Below are density of states near the Fermi level and work function of 11 films with (100) faces. All values come from LDA calculations in GPAW. All structures had been relaxed with PBEsol before these calculations.

| crystal | crystal structure | film | DOS within 0.2 eV of the Fermi level (states/eV per atom) | work function (eV) |
|---|---|---|---|---|
| RhO2(100) | rutile | 4.5 Å | 1.06 | 6.647 |
| MgCuSe2(100) | Pmn2_1 | 8.0 Å | 0.56 | 6.005 |
| NbVSe4(100) | Cmmm | 4.3 Å | 1.03 | 5.201 |
| Ag3Sn(100) | Pmmn | 9.5 Å | 0.27 | 4.758 |
| MoP2(100) | Cmc2_1 | 9.4 Å | 0.58 | 4.686 |
| InSb(100) | I-4m2 | 14.5 Å | 0.47 | 4.454 |
| Nb3B2(100) | P4/mbm | 9.2 Å | 0.52 | 4.182 |
| TaNb3N4(100) | Imm2 | 4.4 Å | 0.80 | 4.180 |
| Hf4CdPt(100) | C2/m | 5.6 Å | 2.08 | 4.107 |
| Ti2SiGe(100) | C2/m | 4.4 Å | 0.50 | 3.915 |
| CaSi(100) | Cmcm | 13.5 Å | 0.53 | 3.611 |

- The highest density of states near the Fermi level is found for Hf4CdPt(100) and the lowest density of states near the Fermi level for Ag3Sn(100), at 2.08 states/eV per atom and 0.27 states/eV per atom.
- In this set, the density of states near the Fermi level does not follow the work function in any clear way.
- Similar work function does not mean similar density of states near the Fermi level: Nb3B2(100) and Hf4CdPt(100) have 4.182 eV and 4.107 eV, but 0.52 states/eV per atom and 2.08 states/eV per atom.